The transverse speed of sound and shear modulus of crystals that contain zirconium

The transverse speed of sound and shear modulus of 11 crystals that contain zirconium are given in the table below. None of these values is measured: each was calculated with MACE-MPA-0 in MACE. The calculations say nothing about whether all these crystals can be made, and a number of them exist only on paper.

| crystal | structure | transverse speed of sound (km/s) | shear modulus (GPa) |
|---|---|---|---|
| ZrC | rock salt | 5.4 | 188 |
| Zr4Cr3N7 | C2/m | 3.9 | 106 |
| ZrNb2CrN4 | Cm | 3.8 | 104 |
| Sr2ZrSnO6 | C2/m | 3.6 | 75 |
| ZrAl5C6 | C2/m | 3.6 | 50 |
| ZrHf3Si4 | Cmc2_1 | 3.4 | 104 |
| CaZrSeO2 | P4/mmm | 3.4 | 48 |
| BaSrZrPbO6 | P4_2/mmc | 3.2 | 68 |
| Ce3ZrO8 | Pm-3m | 3.1 | 64 |
| ZrTa3Nb2N3 | Cm | 2.9 | 95 |
| Zr2HfVS8 | C2/m | 2.3 | 21 |

The transverse speed of sound ranges from 2.3 km/s for Zr2HfVS8 up to 5.4 km/s for ZrC. Broadly speaking, the transverse speed of sound and the shear modulus rise together, though there are some exceptions. ZrAl5C6 goes against this. Its transverse speed of sound is higher than that of ZrTa3Nb2N3 (3.6 km/s against 2.9 km/s), yet its shear modulus is lower (50 GPa against 95 GPa). Another case that does not fit is Sr2ZrSnO6 against ZrHf3Si4. Although Sr2ZrSnO6 has the higher transverse speed of sound, at 3.6 km/s rather than 3.4 km/s, its shear modulus of 75 GPa is lower than the 104 GPa calculated for ZrHf3Si4.